## Table of mean nearest-neighbour distance and density of states near the Fermi level for crystals of space group R-3m

The table lists mean nearest-neighbour distance and density of states near the Fermi level for 13 crystals of space group R-3m, calculated with OFR2 in VASP. The mean atomic mass is taken from the formula rather than computed.

| crystal | mean atomic mass (u) | mean nearest-neighbour distance (Å) | DOS within 0.2 eV of the Fermi level (states/eV per atom) |
|---|---|---|---|
| Au3Pt2 | 196.21 | 2.8264 | 0.4 |
| Pd5Pt3 | 139.67 | 2.7524 | 2.0 |
| MgSn2Bi2 | 135.94 | 3.0384 | 0.3 |
| Hf2Al3Ir | 105.02 | 2.7149 | 0.6 |
| MgSn2Sb2 | 101.05 | 2.9532 | 0.3 |
| Hf2Al3Rh | 90.14 | 2.7057 | 0.7 |
| InCd2N | 88.41 | 2.5285 | 0.4 |
| Hf2Al3Ni | 82.77 | 2.6667 | 0.8 |
| MgSn2As2 | 82.31 | 2.7651 | 0.3 |
| BSb | 66.28 | 2.0137 | 0.0 |
| MgSn2P2 | 64.73 | 2.6772 | 0.3 |
| Mg2InN | 44.36 | 2.3885 | 0.3 |
| Ti2AlC | 33.68 | 2.2958 | 0.4 |

Broadly, a crystal with a higher mean atomic mass also has a larger mean nearest-neighbour distance. One case against the tendency is Pd5Pt3 versus MgSn2Sb2: mean atomic mass 139.67 u against 101.05 u, but mean nearest-neighbour distance 2.7524 Å against 2.9532 Å, so the mean nearest-neighbour distance of Pd5Pt3 is smaller. Hf2Al3Rh is another exception: its mean atomic mass is higher than that of MgSn2As2 (90.14 u against 82.31 u), yet its mean nearest-neighbour distance is smaller (2.7057 Å against 2.7651 Å). The mean nearest-neighbour distance spans from 2.0137 Å for BSb to 3.0384 Å for MgSn2Bi2. The mean nearest-neighbour distance grows steadily down the group (MgSn2P2 2.6772 Å, MgSn2As2 2.7651 Å, MgSn2Sb2 2.9532 Å, MgSn2Bi2 3.0384 Å).